The table below lists the change in volume per atom and distance to the site's neighbours of 10 point defects in crystals that contain selenium, all calculated with PBE+D3(BJ) in VASP.

| crystal | crystal structure | defect | change in volume (%) | mean distance to neighbours (Å) |
|---|---|---|---|---|
| TaW2MoSe8 | Pmm2 | Bi-doped, cell of 24 atoms | 1.52 | 2.899 |
| Hf3Ta2Se4S6 | P3m1 | As-doped, cell of 45 atoms | −0.65 | 2.673 |
| Ga2In2Se3S | P3m1 | Zn-doped, cell of 32 atoms | −2.07 | 2.450 |
| Ga3InSe4 | Cm | 16.7% Si | −0.95 | 2.449 |
| VMoSeS3 | P3m1 | Fe-doped, cell of 24 atoms | −1.34 | 2.291 |
| Hf4Te5Se3 | P3m1 | I-doped, cell of 36 atoms | 0.38 | 2.965 |
| WMoTe2Se2 | P3m1 | Br-doped, cell of 24 atoms | −0.21 | 2.620 |
| W2Mo2Se7S | P3m1 | Bi-doped, cell of 36 atoms | 3.40 | 2.804 |
| TaMoSe2S2 | P-6m2 | Sb-doped, −3% biaxial strain in the (0001) plane, cell of 24 atoms | 0.46 | 2.747 |
| Rb3KSe2Br6Cl6 | R3m | Pt-doped, cell of 36 atoms | −0.93 | 2.419 |

On the whole, the distance to the site's neighbours is larger in crystals whose change in volume per atom is larger, although not in every case. One exception is Bi-doped W2Mo2Se7S: its change in volume per atom of 3.40 % is larger than that of I-doped Hf4Te5Se3 (0.38 %), but its distance to the site's neighbours, 2.804 Å, is smaller than the 2.965 Å of I-doped Hf4Te5Se3.